Band gaps of crystals of space group I-4

This table covers 18 crystals of space group I-4. Its columns give the band gaps, computed with PBEsol using FLEUR. One point on the geometry. The structures come from an earlier relaxation with r2SCAN. The mean atomic mass is given by the composition. The calculations do not produce it.

```
crystal	mean atomic mass (u)	band gap (eV)
Al2CdTe4	96.7	1.632
AlGaAu2S4	77.4	0.342
BAsO4	25.0	4.662
In2CuAgSe4	89.6	0.000
SiSnPb2Sb4	131.0	0.000
InTlAg2S4	82.9	0.000
ZnAlGaSe4	68.3	1.881
InTlTeS4	82.1	1.006
MgZnGaAgS4	49.4	1.772
ScAlCuAgS4	46.4	1.531
GeSnS4	53.3	2.099
Ba2SiGeN4	53.9	2.320
Zn2GePbP4	66.8	0.397
CdCuAgGeTe4	108.4	0.000
MgZnAlCuTe4	86.3	1.266
AlGaCu2S4	44.0	1.207
Cd2SnPbP4	84.3	0.000
CaMgAlAgS4	40.9	2.084
```

Take the 3 crystals that contain lead as one group. Their band gap averages 0.132 eV. Everything else averages 1.453 eV. Now compare the mean atomic mass with the band gap. Crystals whose mean atomic mass is higher mostly have a smaller band gap. This is a tendency, not a strict rule. Compare Al2CdTe4 with AlGaAu2S4. The mean atomic mass is 96.7 u for Al2CdTe4 and 77.4 u for AlGaAu2S4. The band gap is 1.632 eV for Al2CdTe4 and 0.342 eV for AlGaAu2S4. So here the trend breaks, since the band gap of Al2CdTe4 is larger.